### Crystals of space group Immm: volume per atom, formation energy and band gap

Here are 10 crystals of space group Immm with their volume per atom, formation energy and band gap. The values come from r2SCAN+rVV10 calculations run in the unnamed code.

```
crystal    volume per atom (Å³)  formation energy (eV/atom)  band gap (eV)
Mg2ZnO3                     9.4                       −2.55           3.64
Sc4AlN5                    10.8                       −2.05           0.60
Sc4GaN5                    11.0                       −1.83           0.79
Sc4InN5                    11.6                       −1.80           0.98
BaSrCu6O8                  13.8                       −1.34           0.47
HfTa6C7                    11.2                       −0.82           0.00
ZrTa6C7                    11.3                       −0.81           0.00
Pb3Se2S                    28.0                       −0.69           0.56
CrB4                        7.3                       −0.27           0.00
VNi2                       11.0                       −0.23           0.00
```

For Sc4AlN5 0.60 eV, Sc4GaN5 0.79 eV, Sc4InN5 0.98 eV, where only one element is replaced by the next one down its group, the band gap increases steadily. As a rule, a larger band gap goes along with a lower formation energy in this table, though it doesn't hold for every pair. One exception is Sc4InN5 compared with Sc4AlN5: the band gap of Sc4InN5 is larger (0.98 eV against 0.60 eV), but its formation energy is higher, at −1.80 eV/atom against −2.05 eV/atom.